For this table we took 9 crystals of three elements and ran PET-OMat-S calculations in UPET to get their estimated Vickers hardness, transverse speed of sound and elastic constant C33.

```
crystal   structure  estimated Vickers hardness (GPa)  transverse speed of sound (km/s)  C33 (GPa)
GaInAs2       P-4m2                               4.4                             2.358       79.8
In2AsP          R3m                               4.3                             2.394      103.4
SiGeSn2       P-4m2                               4.7                             2.530       76.2
AlGa4As5        I-4                               5.9                             2.869       97.8
Ga3As2P       I-4m2                               6.1                             2.924      102.3
GaIn5N6        P31m                               9.3                             3.049      223.8
Al7As6P         R3m                               6.2                             3.452      139.8
Ga3InN4        P3m1                              13.0                             3.743      318.2
Al2PN           R3m                               9.1                             4.723      263.8
```

As a tendency rather than a strict rule, the crystals with the higher transverse speeds of sound also had the higher elastic constants C33. Take AlGa4As5 and In2AsP. AlGa4As5 had a higher transverse speed of sound (2.869 km/s vs. 2.394 km/s) but a lower elastic constant C33 (97.8 GPa vs. 103.4 GPa), which went against the trend. Of all the crystals, Ga3InN4 had the highest elastic constant C33, 318.2 GPa, and SiGeSn2 had the lowest elastic constant C33, 76.2 GPa.